## Net spin moment per atom, density of states near the Fermi level and work function of films with (001) faces

For 8 films with (001) faces I calculated the net spin moment per atom, density of states near the Fermi level and work function with PW91, using SIESTA 5.4.2, and collected the results below. The geometries used here were relaxed with PBEsol first.

| crystal | crystal structure | film | net moment per atom (μB) | DOS within 0.2 eV of the Fermi level (states/eV per atom) | work function (eV) |
|---|---|---|---|---|---|
| Co(001) | fcc | 5.2 Å | 1.766 | 1.452 | 4.4 |
| MnO(001) | – | 11 Å, Mn at the surface | 2.396 | 0.311 | 2.8 |
| FeB(001) | Pnma | 9.9 Å | 0.832 | 0.659 | 4.6 |
| Y4CrNi3(001) | – | 11 Å, Cr at the surface | 0.534 | 0.889 | 2.6 |
| Ni2Cu3(001) | C2/m | 5.3 Å | 0.153 | 1.055 | 4.4 |
| FeGe(001) | P2_13 | 9.2 Å | 0.818 | 0.879 | 4.3 |
| Mn3Fe2O5(001) | – | 11 Å, Fe at the surface | 2.117 | 0.784 | 3.3 |
| Mn3Co2O5(001) | – | 11 Å, Co at the surface | 1.847 | 0.615 | 3.8 |

Crystals with a larger net spin moment per atom mostly have a lower density of states near the Fermi level, though not in every case. Co(001) and Y4CrNi3(001) go against this. Co(001) has the larger net spin moment per atom of the two (1.766 μB against 0.534 μB), yet its density of states near the Fermi level is higher: 1.452 states/eV per atom against 0.889 states/eV per atom. The 3 crystals that contain oxygen have a mean net spin moment per atom of 2.120 μB, the others one of 0.821 μB.